Calculations with HSE06 in the unnamed code give the change in volume per atom, maximum gap near the Fermi level and distance to the site's neighbours of the 8 gallium-doped crystals that contain nitrogen listed below.

\begin{tabular}{lrrrrr}
\hline
crystal & crystal structure & defect & change in volume (\%) & max. gap near the Fermi level (eV) & mean distance to neighbours (Å) \\
\hline
Y2C3N6 & C2/m & Ga-doped, cell of 33 atoms & 2.22 & 2.972 & 1.7230 \\
Mg3BN3 & P6\_3/mmc & Ga-doped, cell of 56 atoms & 1.54 & 2.349 & 1.7295 \\
ZnCN2 & I-42d & Ga-doped, cell of 32 atoms & 0.96 & 1.940 & 1.7561 \\
CN & Pnnm & Ga-doped, cell of 64 atoms & 3.40 & 3.260 & 1.7780 \\
BN & wurtzite & Ga-doped, cell of 72 atoms & 2.33 & 6.476 & 1.7885 \\
Al6C3N2 & R-3m & Ga-doped, cell of 44 atoms & 0.34 & 0.329 & 1.9314 \\
Mg2InSbN4 & Pmn2\_1 & Ga-doped, cell of 64 atoms & 0.13 & 2.101 & 1.9807 \\
Zn3N2 & Ia-3 & Ga-doped, cell of 40 atoms & 0.83 & 0.676 & 1.9968 \\
\hline
\end{tabular}

Of all entries, Ga-doped BN shows the largest maximum gap near the Fermi level and Ga-doped Al6C3N2 the smallest maximum gap near the Fermi level. As a rule, though not without exceptions, a larger change in volume per atom goes with a larger maximum gap near the Fermi level in this table. Compare Ga-doped Zn3N2 with Ga-doped Mg2InSbN4: a larger change in volume per atom for Ga-doped Zn3N2 (0.83 % against 0.13 %) comes with a smaller maximum gap near the Fermi level (0.676 eV against 2.101 eV).